### Outward shift of the neighbours, gap between filled and empty levels and maximum atomic spin moment in point defects in crystals that contain lanthanum, calculated values

The table holds 9 point defects in crystals that contain lanthanum. It lists their outward shift of the neighbours, gap between filled and empty levels and maximum atomic spin moment. The unnamed code was used to compute these with PBE.

```
crystal	crystal structure	defect	mean outward shift of neighbours (Å)	gap between filled and empty levels (eV)	max. spin moment of an atom (μB)
LaSc2GaO6	R3	Sc vacancy (site 2 of 2), cell of 39 atoms	0.278	0.0	0.303
NaSr2LaTi4O12	P-42m	Na-on-Ti antisite, cell of 40 atoms	0.168	0.0	0.274
LaYGeO5	Pc	Ge vacancy (site 1 of 2), cell of 31 atoms	0.358	0.3	0.618
LaYTa2O8	C2	Y-on-Ta antisite (site 1 of 2), cell of 24 atoms	0.273	0.0	0.361
LaYNb2O8	C2	Nb vacancy (site 1 of 2), cell of 23 atoms	0.382	0.0	0.922
LaSc3N4	Cmmm	N vacancy (next to 2 La and 4 Sc), cell of 31 atoms	0.113	0.0	0.036
LaAgO2	P6_3/mmc	Ag vacancy, cell of 31 atoms	0.195	0.0	0.093
LaGd3O6	Pm	Gd vacancy (site 2 of 3), cell of 29 atoms	0.270	0.0	6.757
LaCuO2	R-3m	Cu vacancy, −1.5% biaxial strain in the (0001) plane, cell of 27 atoms	0.174	0.0	0.097
```

The maximum atomic spin moment mostly grows with the outward shift of the neighbours. A few crystals may break this pattern. The Sc vacancy in LaSc2GaO6 and the Gd vacancy in LaGd3O6 go against this tendency. The Sc vacancy in LaSc2GaO6 has the larger outward shift of the neighbours, 0.278 Å against 0.270 Å. Yet its maximum atomic spin moment is smaller, 0.303 μB against 6.757 μB. Split the table by whether the crystals contain yttrium. The 3 that do have a mean outward shift of the neighbours of 0.338 Å. The rest have 0.200 Å. Of all crystals here, the Nb vacancy in LaYNb2O8 has the largest outward shift of the neighbours. Its value is 0.382 Å. The smallest outward shift of the neighbours is that of the N vacancy in LaSc3N4, at 0.113 Å. The Y-on-Ta antisite in LaYTa2O8 and the Gd vacancy in LaGd3O6 have nearly the same outward shift of the neighbours, 0.273 Å and 0.270 Å. Their maximum atomic spin moment differs clearly, 0.361 μB against 6.757 μB.